Calculations with SevenNet-l3i5 in SevenNet 0.13.0 supply the Debye temperature, volume per atom and bulk modulus of 13 crystals of two elements, and the table collects the results.

```
crystal,elastic Debye temperature (K),volume per atom (Å³),bulk modulus (GPa)
Ti2Al3 (R-3m),246.53,16.86,77.94
ErS (rock salt),248.78,20.41,101.59
VMn (CsCl type),379.94,11.88,234.37
PtPb2 (P31m),91.95,27.20,25.76
ZnTe (P6_422),201.62,26.65,49.31
Ni2Cu3 (C2/m),369.95,11.31,159.33
CuIr (C2/m),211.92,14.18,194.98
Co2O3 (R-3c),487.54,9.11,436.72
RhRu11 (Pmm2),361.84,13.93,301.37
NbV3 (P4/mmm),333.49,14.79,179.88
TaIr3 (Cu3Au type),317.17,15.15,335.50
ZrO2 (Pca2_1),575.04,11.81,192.35
HfC (rock salt),525.23,12.57,241.66
```

ZrO2 stands out with a Debye temperature of 575.04 K, the highest in the table, while the Debye temperature of PtPb2, at 91.95 K, is the lowest. As a tendency, the crystals whose volume per atom is larger show a lower Debye temperature, even if a few do not fit.

A counterexample is provided by HfC, whose volume per atom of 12.57 Å³ is larger than the 11.31 Å³ of Ni2Cu3, while its Debye temperature (525.23 K) is nevertheless higher than the 369.95 K of Ni2Cu3. The same reversal appears when ErS is compared with CuIr. The volume per atom of ErS, 20.41 Å³, is larger than that of CuIr, 14.18 Å³, whereas the Debye temperature of ErS is higher, at 248.78 K against 211.92 K.